### Band gaps of crystals that contain chlorine

Listed below are 8 crystals that contain chlorine together with their band gaps. The values come from PBE+rVV10L calculations performed in VASP 6.6.1. Structural relaxation was carried out beforehand with rev-vdW-DF2, and the resulting structures were used without further change. The mean atomic mass given in the table is derived from the composition alone.

| crystal | structure | band gap (eV) | mean atomic mass (u) |
|---|---|---|---|
| SnPbCl4 | P2/m | 2.19 | 77.95 |
| PdCl2 | C2/c | 0.67 | 59.11 |
| PdBrCl | Cc | 0.59 | 73.92 |
| PdBrCl | P2/c | 0.43 | 73.92 |
| ScAuAsCl | P3m1 | 0.00 | 88.07 |
| InAuAsCl | P3m1 | 0.00 | 105.54 |
| TlAuAsCl | P3m1 | 0.00 | 127.93 |
| AlAuAsCl | P3m1 | 0.00 | 83.58 |

Crystals with a larger band gap tend to have a lower mean atomic mass, although the trend is not without exceptions. A case that does not fit is the comparison of SnPbCl4 (band gap 2.19 eV, mean atomic mass 77.95 u) with PdBrCl (Cc) (band gap 0.59 eV, mean atomic mass 73.92 u), where the larger band gap is accompanied by a higher mean atomic mass.

It should be kept in mind that these calculations do not establish whether each crystal can be made. Some of the crystals exist only on paper.